# Table of density of states near the Fermi level and maximum atomic spin moment for point defects in crystals that contain cobalt

This table holds calculated values of the density of states near the Fermi level and maximum atomic spin moment for 14 point defects in crystals that contain cobalt. All calculations used r2SCAN and were run in the unnamed plane-wave code.

```json
[
  {"crystal": "Co3Mo", "crystal structure": "P6_3/mmc", "defect": "16.7% W", "DOS within 0.4 eV of the Fermi level (states/eV per atom)": 0.692, "max. spin moment of an atom (μB)": 0.831},
  {"crystal": "TaAlCo2", "crystal structure": "Heusler", "defect": "Pb-doped, cell of 32 atoms", "DOS within 0.4 eV of the Fermi level (states/eV per atom)": 0.184, "max. spin moment of an atom (μB)": 1.228},
  {"crystal": "NbAlCo2", "crystal structure": "Heusler", "defect": "H interstitial, cell of 33 atoms", "DOS within 0.4 eV of the Fermi level (states/eV per atom)": 0.197, "max. spin moment of an atom (μB)": 1.246},
  {"crystal": "Co2B", "crystal structure": "I4/mcm", "defect": "P-doped, cell of 24 atoms", "DOS within 0.4 eV of the Fermi level (states/eV per atom)": 0.699, "max. spin moment of an atom (μB)": 1.468},
  {"crystal": "NbCo4Pt", "crystal structure": "F-43m", "defect": "Pt vacancy, cell of 23 atoms", "DOS within 0.4 eV of the Fermi level (states/eV per atom)": 0.890, "max. spin moment of an atom (μB)": 1.819},
  {"crystal": "TaCo4Ir", "crystal structure": "F-43m", "defect": "Ta vacancy, cell of 23 atoms", "DOS within 0.4 eV of the Fermi level (states/eV per atom)": 0.931, "max. spin moment of an atom (μB)": 1.953},
  {"crystal": "Co", "crystal structure": "fcc", "defect": "3.7% Hf", "DOS within 0.4 eV of the Fermi level (states/eV per atom)": 0.754, "max. spin moment of an atom (μB)": 1.974},
  {"crystal": "CoNi9Pd2", "crystal structure": "P4/mmm", "defect": "Ni vacancy (site 2 of 4), cell of 47 atoms", "DOS within 0.4 eV of the Fermi level (states/eV per atom)": 1.096, "max. spin moment of an atom (μB)": 2.113},
  {"crystal": "CoRu6Mo3", "crystal structure": "P3m1", "defect": "16.7% Cr", "DOS within 0.4 eV of the Fermi level (states/eV per atom)": 0.925, "max. spin moment of an atom (μB)": 2.342},
  {"crystal": "GaFe3Co4", "crystal structure": "P4/mmm", "defect": "Fe vacancy (site 3 of 3), cell of 31 atoms", "DOS within 0.4 eV of the Fermi level (states/eV per atom)": 0.516, "max. spin moment of an atom (μB)": 3.007},
  {"crystal": "MnGaCo2", "crystal structure": "Heusler", "defect": "Ge-doped, cell of 32 atoms", "DOS within 0.4 eV of the Fermi level (states/eV per atom)": 0.711, "max. spin moment of an atom (μB)": 3.089},
  {"crystal": "MnCo2Sn", "crystal structure": "Heusler", "defect": "12.5% Ga", "DOS within 0.4 eV of the Fermi level (states/eV per atom)": 0.606, "max. spin moment of an atom (μB)": 3.504},
  {"crystal": "Mn3Co2Ni7", "crystal structure": "P2/m", "defect": "Ni vacancy (site 4 of 5), cell of 23 atoms", "DOS within 0.4 eV of the Fermi level (states/eV per atom)": 0.684, "max. spin moment of an atom (μB)": 3.618},
  {"crystal": "Mn3Co3Pt2", "crystal structure": "P4mm", "defect": "25% Au", "DOS within 0.4 eV of the Fermi level (states/eV per atom)": 0.608, "max. spin moment of an atom (μB)": 3.884}
]
```

The Ni vacancy in CoNi9Pd2 has the highest density of states near the Fermi level in the table, 1.096 states/eV per atom, and Pb-doped TaAlCo2 the lowest, 0.184 states/eV per atom. The density of states near the Fermi level does not follow the maximum atomic spin moment in any clear way in this set.